The table below contains 15 crystals that contain molybdenum, together with their mean nearest-neighbour distance, density and formation energy as calculated in UPET with PET-OMAD-S. The column of mean atomic mass requires no calculation, as it is determined by the formula.

\begin{tabular}{lrrrrr}
\hline
crystal & structure & mean atomic mass (u) & mean nearest-neighbour distance (Å) & density (g/cm³) & formation energy (eV/atom) \\
\hline
Ti2WMoSe2S2 & P3m1 & 75 & 2.453 & 8.263 & -0.7614 \\
Zr3Ta2MoC6 & P3m1 & 67 & 2.243 & 9.594 & -0.7346 \\
Zr3MoC4 & C2/m & 52 & 2.253 & 7.267 & -0.7262 \\
VMoN2 & R-3m & 44 & 2.067 & 7.928 & -0.7250 \\
VMo2B6 & R-3m & 34 & 1.932 & 6.817 & -0.4804 \\
Mo2N & R-3m & 69 & 2.130 & 9.796 & -0.4732 \\
W2MoSi4Ge2 & C2/m & 80 & 2.598 & 9.610 & -0.3510 \\
Mo2C & Pbcn & 68 & 2.090 & 9.254 & -0.1962 \\
Mo2C & P-31m & 68 & 2.093 & 9.241 & -0.1954 \\
Nb2Mo & I4/mmm & 94 & 2.751 & 9.320 & -0.1006 \\
NbWMo2 & Heusler & 117 & 2.742 & 12.257 & -0.0909 \\
W3Mo2 & I4/mmm & 149 & 2.721 & 15.869 & -0.0030 \\
W3Mo4 & R3m & 134 & 2.716 & 14.318 & -0.0029 \\
Mo2Si5C7 & R3m & 30 & 1.908 & 4.508 & 0.0004 \\
W2MoSn6 & C222 & 131 & 2.879 & 11.361 & 0.3079 \\
\hline
\end{tabular}

- Of all crystals listed, W3Mo2 has the highest density (15.869 g/cm³), while Mo2Si5C7 has the lowest (4.508 g/cm³).
- The mean atomic mass broadly follows the density: where the density is higher, the mean atomic mass is mostly higher too.
- An exception is found in Zr3Ta2MoC6 and Ti2WMoSe2S2: although the density of Zr3Ta2MoC6 is higher (9.594 g/cm³ against 8.263 g/cm³), its mean atomic mass is lower than that of Ti2WMoSe2S2 (67 u against 75 u).
- Density is the mean atomic mass divided by the volume per atom. The volume per atom is 15.01 Å³ for Ti2WMoSe2S2 and 11.59 Å³ for Zr3Ta2MoC6, so the atoms of Ti2WMoSe2S2, though heavier, are spread over enough room to give it the lower density.
- A further exception is Mo2N. Its density of 9.796 g/cm³ is higher than the 9.320 g/cm³ of Nb2Mo, yet its mean atomic mass, 69 u, is lower than that of Nb2Mo (94 u).
- That Nb2Mo is less dense than Mo2N while having heavier atoms is explained by the space they take up: the volume per atom is 16.73 Å³ for Nb2Mo and 11.63 Å³ for Mo2N.
- Among the crystals listed, 6 contain tungsten. Their mean density is 11.946 g/cm³, compared with 8.192 g/cm³ for the rest.